## Computed elastic constant C44, formation energy and mean nearest-neighbour distance of selected crystals of space group P3m1 that contain tin

The table below lists the elastic constant C44, formation energy and mean nearest-neighbour distance of 10 crystals of space group P3m1 that contain tin, calculated with SevenNet-l3i5 in SevenNet 0.13.0.

| crystal | C44 (GPa) | formation energy (eV/atom) | mean nearest-neighbour distance (Å) |
|---|---|---|---|
| HfGe3Sn4 | 5.14 | 0.1882 | 2.64 |
| Si2Sn3Pb3 | 7.39 | 0.2770 | 2.77 |
| CuAgSn3 | 9.75 | 0.0798 | 2.80 |
| Cu2AgSn2 | 12.98 | 0.0350 | 2.69 |
| SiGe3Sn2 | 15.99 | 0.0713 | 2.55 |
| SiGeSn2 | 18.59 | 0.1345 | 2.60 |
| Si2GeSn3 | 18.75 | 0.1197 | 2.56 |
| CdSnN2 | 29.57 | 0.3442 | 2.12 |
| Mo2GeSn | 30.73 | 0.3221 | 2.63 |
| PtSi5SnC5 | 51.76 | 0.0090 | 1.94 |

Where the elastic constant C44 is higher, the mean nearest-neighbour distance is mostly smaller. Not every pair follows the pattern. For Mo2GeSn and SiGe3Sn2, the elastic constants C44 are 30.73 GPa and 15.99 GPa, so Mo2GeSn has the higher elastic constant C44, yet the mean nearest-neighbour distances are 2.63 Å and 2.55 Å, and the mean nearest-neighbour distance of Mo2GeSn is the larger one. The elastic constant C44 ranges from 5.14 GPa for HfGe3Sn4 to 51.76 GPa for PtSi5SnC5.